Listed here are 10 crystals that contain zinc together with their Poisson's ratio and longitudinal speed of sound, each obtained from a PET-OMat-S+D3(BJ) calculation in UPET.

<table>
<tr><th>crystal</th><th>Poisson's ratio</th><th>longitudinal speed of sound (km/s)</th></tr>
<tr><td>Zn3HgSeS3 (R3m)</td><td>0.3305</td><td>4.295</td></tr>
<tr><td>Zn8Te7Se (Pmm2)</td><td>0.3198</td><td>3.702</td></tr>
<tr><td>ZnO (wurtzite)</td><td>0.3553</td><td>5.896</td></tr>
<tr><td>Zn2CdTeSe2 (P3m1)</td><td>0.3355</td><td>3.681</td></tr>
<tr><td>ZnSe (zinc blende)</td><td>0.3101</td><td>4.338</td></tr>
<tr><td>ZnGa4CdSe8 (C2)</td><td>0.2588</td><td>3.680</td></tr>
<tr><td>Mg5Zn3Te2Se6 (P1)</td><td>0.3496</td><td>4.131</td></tr>
<tr><td>Zn3Cd3Te5S (P3m1)</td><td>0.3378</td><td>3.486</td></tr>
<tr><td>Mg3ZnO4 (Pm-3m)</td><td>0.2293</td><td>8.538</td></tr>
<tr><td>ZnInCuSe3 (Cm)</td><td>0.3368</td><td>4.008</td></tr>
</table>

The Poisson's ratio does not follow the longitudinal speed of sound in any clear way here. With longitudinal speeds of sound of 3.681 km/s and 3.680 km/s, Zn2CdTeSe2 and ZnGa4CdSe8 are almost alike in this respect, yet their Poisson's ratios of 0.3355 and 0.2588 are clearly apart.